For 19 crystals that contain lanthanum we collect here the bulk modulus, Poisson's ratio, minimum optical phonon frequency and transverse speed of sound, obtained from calculations with PBEsol in VASP.

| crystal | structure | bulk modulus (GPa) | Poisson's ratio | min. optical phonon at Γ (cm⁻¹) | transverse speed of sound (km/s) |
|---|---|---|---|---|---|
| LaTlHg2 | Heusler | 60.8 | 0.390 | 70.5 | 1.094 |
| LaCu | Pnma | 54.6 | 0.377 | 42.8 | 1.430 |
| LaTl3 | Cu3Au type | 54.4 | 0.304 | 58.3 | 1.470 |
| KLaTe2 | R-3m | 26.8 | 0.259 | 87.8 | 1.796 |
| LaPtBi | half-Heusler | 89.0 | 0.318 | 89.5 | 1.816 |
| K2LaAlTe4 | C2/m | 29.0 | 0.271 | 44.5 | 1.846 |
| La3Sn | Cu3Au type | 48.5 | 0.263 | 78.5 | 1.927 |
| LaNi2 | cubic Laves | 117.0 | 0.367 | 103.8 | 1.946 |
| LaGa3Rh | I4mm | 95.3 | 0.354 | 67.7 | 1.989 |
| LaGa3Pt | I4mm | 99.8 | 0.330 | 64.5 | 2.038 |
| La2InSi | Amm2 | 59.3 | 0.295 | 80.7 | 2.132 |
| La2SnPbO6 | R-3 | 93.4 | 0.308 | 78.5 | 2.372 |
| LaGe | Pnma | 70.7 | 0.257 | 71.7 | 2.459 |
| LaSi | Pnma | 73.8 | 0.259 | 79.3 | 2.748 |
| LaMg3 | Fm-3m | 39.8 | 0.218 | 167.2 | 2.834 |
| LaAlGe | I4_1md | 78.8 | 0.226 | 72.5 | 3.020 |
| LaScInN3 | I4mm | 137.9 | 0.293 | 83.4 | 3.156 |
| LaAl2BiO6 | Fm-3m | 206.4 | 0.237 | -194.5 | 4.120 |
| LaScAl2O6 | P4/mmm | 211.6 | 0.249 | -239.1 | 4.816 |

Knowing the bulk modulus of a crystal here tells us little about its minimum optical phonon frequency, since the two do not appear to be related in any clear way. In this set, no crystal exceeds LaMg3 in minimum optical phonon frequency (167.2 cm⁻¹), and none falls below LaScAl2O6 (-239.1 cm⁻¹). Averaged over the 3 crystals that contain oxygen, the minimum optical phonon frequency is -118.4 cm⁻¹, compared with 78.9 cm⁻¹ for the remaining ones. One point about the table is easily missed by newcomers: a negative frequency denotes an imaginary one, and an imaginary frequency means the structure cannot be stable in this form.